Calculated density of states near the Fermi level and net spin moment per atom for crystals of space group Amm2

The density of states near the Fermi level and net spin moment per atom of 7 crystals of space group Amm2 were calculated with PBEsol in VASP 6.6.1 and are gathered in the table that follows.

| crystal | DOS within 0.2 eV of the Fermi level (states/eV per atom) | net moment per atom (μB) |
|---|---|---|
| Co5IrWMo | 0.811 | 0.182 |
| Fe5Co3NiPt | 1.046 | 1.812 |
| ZrRuPb2O6 | 0.352 | 0.139 |
| Al2Co3Cu3 | 0.919 | 0.279 |
| Co3NiSn2 | 1.205 | 0.411 |
| Co7Rh | 1.023 | 1.454 |
| MnFe5Co2Pd2 | 0.967 | 1.848 |

The net spin moment per atom and the density of states near the Fermi level move largely in step, and a higher density of states near the Fermi level is found mostly among the crystals whose net spin moment per atom is larger. Not every pair follows it, however. For MnFe5Co2Pd2 the net spin moment per atom is 1.848 μB and for Co3NiSn2 it is 0.411 μB, so MnFe5Co2Pd2 has the larger net spin moment per atom, but its density of states near the Fermi level of 0.967 states/eV per atom is lower than the 1.205 states/eV per atom found for Co3NiSn2. At 1.848 μB, the net spin moment per atom of MnFe5Co2Pd2 is the largest listed, whereas that of ZrRuPb2O6, at 0.139 μB, is the smallest.